Exercise: mean nearest-neighbour distance, maximum zone-centre phonon frequency without LO shift and minimum optical phonon frequency for a set of crystals of space group I4/mmm

The mean nearest-neighbour distance, maximum zone-centre phonon frequency without LO shift and minimum optical phonon frequency of 7 crystals of space group I4/mmm appear in the table that follows. They come from calculations with PET-OMat-S, carried out in UPET. The mean atomic mass column is obtained from the formula alone, not from the computed results.

\begin{tabular}{lrrrr}
\hline
crystal & mean atomic mass (u) & mean nearest-neighbour distance (Å) & max. phonon at Γ, no LO shift (cm⁻¹) & min. optical phonon at Γ (cm⁻¹) \\
\hline
Hf2Cd & 156 & 3.06 & 142 & 79 \\
BaPd2As2 & 100 & 2.78 & 164 & -44 \\
Nb2V & 79 & 2.75 & 194 & 154 \\
HfAgGe & 120 & 2.72 & 202 & 69 \\
Zr4As4C & 75 & 2.53 & 322 & 24 \\
CaFe2P2 & 43 & 2.37 & 413 & 193 \\
Ta3Nb4N7 & 72 & 2.20 & 578 & 44 \\
\hline
\end{tabular}

Without a single exception, the crystal that comes first by maximum zone-centre phonon frequency without LO shift comes last by mean nearest-neighbour distance, and so on down the table. Of all the crystals listed, Ta3Nb4N7 has the highest maximum zone-centre phonon frequency without LO shift (578 cm⁻¹) and Hf2Cd the lowest (142 cm⁻¹). Where a phonon frequency is listed as negative, it is in fact imaginary. Such a mode indicates that this form of the structure is unstable.